### Crystals that contain lithium compared by effective hole mass, band gap and effective electron mass

The following table collects calculated effective hole mass, band gap and effective electron mass for 19 crystals that contain lithium. We obtain them with PBE+D3(BJ) in CP2K 2026.2. We use crystal structures that PBEsol relaxed beforehand.

| crystal | structure | hole mass (mₑ) | band gap (eV) | electron mass (mₑ) |
|---|---|---|---|---|
| Li4HCl3 | Pm-3m | 1.53 | 5.1 | 0.7 |
| Li5SbO | F-43m | 0.23 | 0.8 | 0.1 |
| Li2Mg2PN | R3m | 0.33 | 0.5 | 0.2 |
| Li3P | P6_3/mmc | 0.65 | 0.7 | 0.3 |
| Li2SeO4 | Cmcm | 2.36 | 3.5 | 0.7 |
| Li5AsO | F-43m | 0.20 | 0.4 | 0.1 |
| Li3N | P6_3/mmc | 1.15 | 1.3 | 0.3 |
| Li3Sb | P6_3/mmc | 0.43 | 0.4 | 0.3 |
| RbNaLi2Se4 | P-3m1 | 0.88 | 0.6 | 0.5 |
| Li2Sn2O5 | Ccc2 | 3.28 | 2.0 | 0.4 |
| LiAg7O4 | C2/m | 0.47 | 0.5 | 1.3 |
| CaLiSiHO4 | P2_1 | 1.61 | 5.0 | 0.5 |
| CaLiGeHO4 | P2_1 | 1.78 | 4.0 | 0.5 |
| NaLiSe2 | P6_3/mmc | 0.65 | 0.3 | 0.3 |
| Li2GePbS4 | I-4 | 0.95 | 1.1 | 0.9 |
| RbLiSe2 | P6_3/mmc | 0.90 | 0.9 | 0.6 |
| Li3As | P6_3/mmc | 0.51 | 0.7 | 0.3 |
| Li5PO | F-43m | 0.28 | 0.6 | 0.1 |
| Li4TeSeO8 | Amm2 | 2.44 | 2.7 | 0.7 |

The band gap ranges from 0.3 eV for NaLiSe2 to 5.1 eV for Li4HCl3. The effective hole mass and the band gap tend to rise together: a larger effective hole mass usually comes with a larger band gap. The tendency does not hold for NaLiSe2 and Li5SbO. Although NaLiSe2 has a larger effective hole mass (0.65 mₑ against 0.23 mₑ), its band gap is smaller than that of Li5SbO (0.3 eV against 0.8 eV). The comparison of Li2Sn2O5 with Li4HCl3 shows the same kind of departure. With 3.28 mₑ against 1.53 mₑ, Li2Sn2O5 has the larger effective hole mass, but its band gap of 2.0 eV is smaller than that of Li4HCl3, which is 5.1 eV. On average, the band gap is 4.7 eV for the 3 crystals that contain hydrogen and 1.1 eV for the rest.